Calculations with PET-OMat-S in UPET 0.3.1 supplied the mean nearest-neighbour distance and surface energy shown for the 16 films with (10-10) faces that contain palladium in this table.

| crystal | crystal structure | film | mean nearest-neighbour distance (Å) | surface energy (J/m²) |
|---|---|---|---|---|
| PdTe(10-10) | NiAs type | 7.2 Å | 2.7439 | 0.329 |
| AuPdSn2(10-10) | P-3m1 | 10.8 Å | 2.7505 | 0.546 |
| PdPt2Sn6(10-10) | P-3m1 | 7.9 Å | 2.7494 | 0.603 |
| NiPdBi2(10-10) | P-3m1 | 7.4 Å | 2.6791 | 0.653 |
| CoPdSn2(10-10) | P-3m1 | 3.4 Å | 2.5615 | 0.978 |
| Pd(10-10) | hcp | 14.4 Å | 2.7388 | 1.282 |
| Pd6Si2Ge(10-10) | P-62m | 22.7 Å | 2.4593 | 1.329 |
| PdPtSi(10-10) | P-62m | 11.2 Å | 2.4301 | 1.498 |
| NiPd5(10-10) | P-3m1 | 9.6 Å | 2.6318 | 1.498 |
| FePd(10-10) | NiAs type | 9.2 Å | 2.5895 | 1.533 |
| TiPdGe(10-10) | P-62m | 15.4 Å | 2.5635 | 1.560 |
| NiPd(10-10) | R-3m | 6.1 Å | 2.4967 | 1.663 |
| NiPdSi(10-10) | P-62m | 5.3 Å | 2.3364 | 1.676 |
| CoPd(10-10) | R-3m | 3.8 Å | 2.4617 | 1.737 |
| Co2Pd(10-10) | P6_3/mmc | 7.2 Å | 2.4196 | 1.908 |
| Fe3Co3NiPd2(10-10) | P31m | 3.8 Å | 2.4093 | 1.934 |

Of the crystals in the table, Fe3Co3NiPd2(10-10) has the highest surface energy, at 1.934 J/m², and PdTe(10-10) has the lowest, at 0.329 J/m². The mean nearest-neighbour distance and the surface energy largely move against each other, and a lower surface energy is found mostly among the crystals whose mean nearest-neighbour distance is larger. Not every pair follows it, however. For TiPdGe(10-10) the mean nearest-neighbour distance is 2.5635 Å and for Pd6Si2Ge(10-10) it is 2.4593 Å, so TiPdGe(10-10) has the larger mean nearest-neighbour distance, but its surface energy of 1.560 J/m² is higher than the 1.329 J/m² found for Pd6Si2Ge(10-10). The same pattern is broken again by NiPd5(10-10) and CoPdSn2(10-10). Here NiPd5(10-10) shows the larger mean nearest-neighbour distance (2.6318 Å, while CoPdSn2(10-10) has 2.5615 Å), and still the surface energy of NiPd5(10-10), 1.498 J/m², is higher than the 0.978 J/m² of CoPdSn2(10-10). Taking only the 3 crystals that contain tin, the surface energy averages 0.709 J/m², whereas the others average 1.431 J/m².